**Crystals that contain silicon: formation energy, density, volume per atom and density of states near the Fermi level**

Here are calculated formation energy, density, volume per atom and density of states near the Fermi level for 9 crystals that contain silicon. The calculations were done with PBE+D3(BJ) in GPAW.

\begin{tabular}{lrrrr}
\hline
crystal & formation energy (eV/atom) & density (g/cm³) & volume per atom (Å³) & DOS within 0.2 eV of the Fermi level (states/eV per atom) \\
\hline
WSi2 (I4/mmm) & -0.47 & 10.00 & 13.29 & 0.08 \\
SiC (rock salt) & 0.37 & 4.08 & 8.16 & 0.13 \\
HfSiTe (P4/nmm) & -0.78 & 8.93 & 20.72 & 0.17 \\
TiSiN2F2 (Cmmm) & -1.55 & 3.61 & 10.87 & 0.41 \\
SiSn2O2 (I-4m2) & -0.42 & 5.28 & 18.73 & 0.35 \\
SiSnTe2S2 (Pm) & -0.21 & 5.33 & 24.20 & 0.37 \\
SiS2 (P6\_3/mmc) & -0.26 & 2.92 & 17.45 & 0.14 \\
ZnSiCS (R3m) & 0.26 & 3.71 & 15.38 & 0.22 \\
Ni2Pt3Si3Ge2 (Cmmm) & -0.29 & 10.63 & 14.56 & 0.41 \\
\hline
\end{tabular}

In this set, density of states near the Fermi level and formation energy do not seem to be related in any clear way.